## Maximum atomic spin moment and Fermi velocity in a set of crystals that contain oxygen

The table below gives the maximum atomic spin moment and Fermi velocity of 7 crystals that contain oxygen, calculated with SCAN in VASP. These calculations start from structures that had already been relaxed with PBE. The mean atomic mass in the table follows from the chemical formula alone.

| crystal | structure | mean atomic mass (u) | max. spin moment of an atom (μB) | mean Fermi velocity (×10⁵ m/s) |
|---|---|---|---|---|
| FeAgTeO | R3m | 76.8 | 3.76 | 4.8 |
| FeAgSeO | R3m | 64.7 | 3.69 | 2.3 |
| CoAgO2 | P4/mmm | 49.7 | 2.69 | 5.0 |
| Co2SO | R-3m | 41.5 | 2.32 | 1.7 |
| Fe2SO | R-3m | 39.9 | 3.35 | 1.5 |
| CaNiSO | Pmmm | 36.7 | 1.04 | 5.4 |
| LiNiO2 | R-3m | 24.4 | 1.03 | 1.9 |

In most cases, a crystal whose maximum atomic spin moment is larger also has a higher mean atomic mass. One exception is Fe2SO. Its maximum atomic spin moment of 3.35 μB is larger than the 2.69 μB of CoAgO2, but its mean atomic mass, 39.9 u, is lower than that of CoAgO2, 49.7 u.